## Results for films with (311) faces: ionisation energy, minimum direct gap and electron affinity

Here you find 6 films with (311) faces, each with its ionisation energy, minimum direct gap and electron affinity. These numbers come from r2SCAN calculations run in the unnamed code.

| crystal | crystal structure | film | ionisation energy (eV) | minimum direct gap (eV) | electron affinity (eV) |
|---|---|---|---|---|---|
| Cu2O(311) | Pn-3m | 3.8 Å | 5.0 | 0.64 | 4.320 |
| CaF2(311) | fluorite | 11.4 Å | 7.6 | 6.58 | 1.081 |
| Si(311) | diamond | 16.4 Å, H-capped | 4.9 | 1.37 | 3.808 |
| Li2O(311) | antifluorite | 13.8 Å | 4.3 | 3.30 | 1.213 |
| SrF2(311) | fluorite | 10.6 Å | 7.2 | 6.19 | 1.060 |
| Mg2Si(311) | antifluorite | 11.4 Å | 3.7 | 0.21 | 3.514 |

In most cases, the crystal with the higher ionisation energy also has the larger minimum direct gap. Cu2O(311) and Li2O(311) go against this tendency. With an ionisation energy of 5.0 eV, Cu2O(311) is above Li2O(311) (4.3 eV), while the minimum direct gap of Cu2O(311), 0.64 eV, is smaller than that of Li2O(311), 3.30 eV. Of all crystals here, Mg2Si(311) comes out with the smallest minimum direct gap, 0.21 eV. At the other end is CaF2(311), with 6.58 eV.